# Density of states near the Fermi level and work function of films with (100) faces

For 10 films with (100) faces, the density of states near the Fermi level and work function were calculated with rSCAN, using GPAW. The results are gathered in the table below. These calculations start from structures that had been relaxed with PBE, not with the method used for the values themselves.

| crystal | crystal structure | film | DOS within 0.2 eV of the Fermi level (states/eV per atom) | work function (eV) |
|---|---|---|---|---|
| Hf4InAg(100) | C2/m | 5.8 Å | 2.309 | 3.93 |
| NbWSi4(100) | C2/m | 4.0 Å | 0.804 | 4.49 |
| ZrNiGe2(100) | Pmn2_1 | 7.9 Å | 0.494 | 4.21 |
| NiPdSiGe(100) | Pmn2_1 | 3.5 Å | 0.472 | 4.80 |
| ZrHfSi2(100) | – | 11 Å, Zr at the surface | 0.467 | 3.72 |
| CoCuSi2(100) | Pmn2_1 | 10.2 Å | 0.435 | 4.71 |
| TiNiSi2(100) | – | 8 Å, Ti at the surface | 0.425 | 4.43 |
| ZrHf2TaSi4(100) | – | 11 Å, Ta at the surface | 0.403 | 4.22 |
| Zn2Al5(100) | C2/m | 9.4 Å | 0.402 | 4.11 |
| HfTiNi2Si4(100) | – | 8 Å, Hf at the surface | 0.363 | 4.20 |

Among the crystals in the table, NiPdSiGe(100) has the largest work function (4.80 eV), and ZrHfSi2(100) has the smallest work function (3.72 eV). If we compare the density of states near the Fermi level with the work function, no clear pattern appears in this set of crystals. The density of states near the Fermi level is almost the same for NiPdSiGe(100) and ZrHfSi2(100), at 0.472 states/eV per atom and 0.467 states/eV per atom. Their work functions, 4.80 eV and 3.72 eV, differ clearly. On average, the work function is 4.02 eV for the 4 crystals that contain hafnium and 4.46 eV for the rest.